The density of states near the Fermi level and degree of spin polarisation near the Fermi level of 8 crystals that contain carbon were computed with GPAW, using WC, and are shown in the following table. We took the crystal structures from an earlier relaxation with PBEsol. The mean atomic mass is given by the formula of each crystal and was not computed.

```json
[
  {"crystal": "Mn3In2Re3C2 (Pmmm)", "DOS within 0.2 eV of the Fermi level (states/eV per atom)": 0.8, "mean atomic mass (u)": 97.71, "degree of spin polarisation (%)": 0},
  {"crystal": "Mn3In2Re3C2 (P4mm)", "DOS within 0.2 eV of the Fermi level (states/eV per atom)": 1.0, "mean atomic mass (u)": 97.71, "degree of spin polarisation (%)": 2},
  {"crystal": "NbCrSiC (R3m)", "DOS within 0.2 eV of the Fermi level (states/eV per atom)": 0.9, "mean atomic mass (u)": 46.25, "degree of spin polarisation (%)": 7},
  {"crystal": "Mn3In2Re3C2 (P-4m2)", "DOS within 0.2 eV of the Fermi level (states/eV per atom)": 0.8, "mean atomic mass (u)": 97.71, "degree of spin polarisation (%)": 14},
  {"crystal": "Ta2CrC3 (P-3m1)", "DOS within 0.2 eV of the Fermi level (states/eV per atom)": 0.4, "mean atomic mass (u)": 74.99, "degree of spin polarisation (%)": 20},
  {"crystal": "Mn6InSnC2 (P4/mmm)", "DOS within 0.2 eV of the Fermi level (states/eV per atom)": 0.8, "mean atomic mass (u)": 58.72, "degree of spin polarisation (%)": 41},
  {"crystal": "Mn6GaSnC2 (P4/mmm)", "DOS within 0.2 eV of the Fermi level (states/eV per atom)": 0.8, "mean atomic mass (u)": 54.21, "degree of spin polarisation (%)": 42},
  {"crystal": "Co4BC (I422)", "DOS within 0.2 eV of the Fermi level (states/eV per atom)": 1.1, "mean atomic mass (u)": 43.09, "degree of spin polarisation (%)": 51}
]
```

- No crystal in the table exceeds the degree of spin polarisation near the Fermi level of Co4BC, which is 51 %, and none falls below that of Mn3In2Re3C2 (Pmmm), which is 0 %.
- If one sorts the crystals by degree of spin polarisation near the Fermi level, the mean atomic mass mostly moves the other way: a higher degree of spin polarisation near the Fermi level tends to come with a lower mean atomic mass.
- The tendency does not hold for Ta2CrC3 and NbCrSiC. With 20 % against 7 %, Ta2CrC3 has the higher degree of spin polarisation near the Fermi level, but with 74.99 u against 46.25 u, its mean atomic mass is higher.
- The mean degree of spin polarisation near the Fermi level is 5 % for the 3 crystals that contain rhenium and 32 % for all others.